For this exercise I calculated the defect formation energy and maximum shift of a host atom of 13 tellurium vacancies with PBE+D3(BJ), running the unnamed code, and collected the results in the table below.

| crystal | crystal structure | defect | defect formation energy (eV) | max. shift of a host atom (Å) |
|---|---|---|---|---|
| As2Te3 | C2/m | Te vacancy (site 1 of 3), cell of 29 atoms | 1.68 | 0.11 |
| WMoTe2S2 | P-6m2 | Te vacancy, cell of 23 atoms | 2.01 | 0.13 |
| TaNbTe2S2 | P-6m2 | Te vacancy, cell of 23 atoms | 1.66 | 0.24 |
| Bi3SbTe6 | Pm | Te vacancy (site 2 of 6), cell of 29 atoms | 1.92 | 0.26 |
| NbWTeSe3 | P3m1 | Te vacancy, cell of 23 atoms | 1.71 | 0.28 |
| WTe2 | Pmn2_1 | Te vacancy (site 1 of 4), cell of 23 atoms | 2.53 | 0.29 |
| BiSb5Te6Se3 | Cm | Te vacancy (site 5 of 6), cell of 44 atoms | 1.69 | 0.32 |
| Bi3Te2Se | P3m1 | Te vacancy (site 4 of 4), cell of 35 atoms | 1.91 | 0.32 |
| Sb4Te3Se3 | Pm | Te vacancy (site 1 of 6), cell of 39 atoms | 1.39 | 0.34 |
| Bi2Sb4Te9 | Cm | Te vacancy (site 1 of 9), cell of 29 atoms | 1.51 | 0.43 |
| BiSb3Te6 | Cm | Te vacancy (site 5 of 6), cell of 29 atoms | 1.54 | 0.44 |
| Sb4Te3S3 | P1 | Te vacancy (site 3 of 3), cell of 39 atoms | 1.31 | 0.47 |
| NbWTeS3 | P3m1 | Te vacancy, cell of 23 atoms | 0.72 | 0.52 |

No crystal in the table has a defect formation energy above that of the Te vacancy in WTe2 (2.53 eV) or below that of the Te vacancy in NbWTeS3 (0.72 eV). As a rule, where the defect formation energy is higher, the maximum shift of a host atom is smaller. Not every pair fits. The maximum shift of a host atom of the Te vacancy in WTe2 is larger than that of the Te vacancy in As2Te3 (0.29 Å against 0.11 Å), although the defect formation energy of the Te vacancy in WTe2 is higher (2.53 eV against 1.68 eV). Another pair that breaks the pattern is the Te vacancy in Bi3Te2Se and the Te vacancy in TaNbTe2S2. Of the two, the Te vacancy in Bi3Te2Se has the higher defect formation energy (1.91 eV against 1.66 eV), but its maximum shift of a host atom of 0.32 Å is larger than the 0.24 Å found for the Te vacancy in TaNbTe2S2. I split the table into the 3 crystals that contain niobium and the remaining ones. Their mean defect formation energies are 1.36 eV and 1.75 eV.